GPAW calculations with r2SCAN supplied the band gap and formation energy of the 18 crystals of space group Cm that contain oxygen tabulated below.

| crystal | band gap (eV) | formation energy (eV/atom) |
|---|---|---|
| Al4B2O | 0.00 | -0.3691 |
| Zn3CuO4 | 0.00 | -1.2998 |
| KPH2SeO3 | 4.54 | -1.5469 |
| Mg2CdGeO4 | 0.51 | -1.7460 |
| VZnAsO6 | 2.45 | -1.7770 |
| MgZn7O8 | 1.54 | -1.7865 |
| ZrHf4Ti3O4 | 0.00 | -1.8773 |
| LaAl2Bi5O12 | 2.89 | -2.0280 |
| Zr3Hf3SN6O2 | 1.65 | -2.1468 |
| ZrSi2Ge4SnO16 | 2.82 | -2.2172 |
| MgZnSiO4 | 3.08 | -2.4285 |
| Hf2GeSnO8 | 3.17 | -2.6739 |
| ZrHf2Pb3O9 | 3.48 | -2.7452 |
| Hf2Si2SO7 | 3.85 | -2.9822 |
| Hf2TiGeO8 | 3.46 | -3.0399 |
| Lu2SiGeO7 | 4.92 | -3.1076 |
| Y2SiGeO7 | 5.17 | -3.1456 |
| Sc2TiGeO7 | 4.69 | -3.1574 |

Among the 5 crystals that contain silicon, the band gap averages 3.97 eV. The remaining crystals average 2.18 eV. In most cases, a crystal whose formation energy is higher has a smaller band gap. KPH2SeO3 runs against this tendency: its formation energy of -1.5469 eV/atom is higher than that of ZrSi2Ge4SnO16 (-2.2172 eV/atom), yet its band gap, 4.54 eV, is larger than the 2.82 eV of ZrSi2Ge4SnO16.

Some of these crystals exist only on paper, and calculations like these do not tell whether all of them can be made.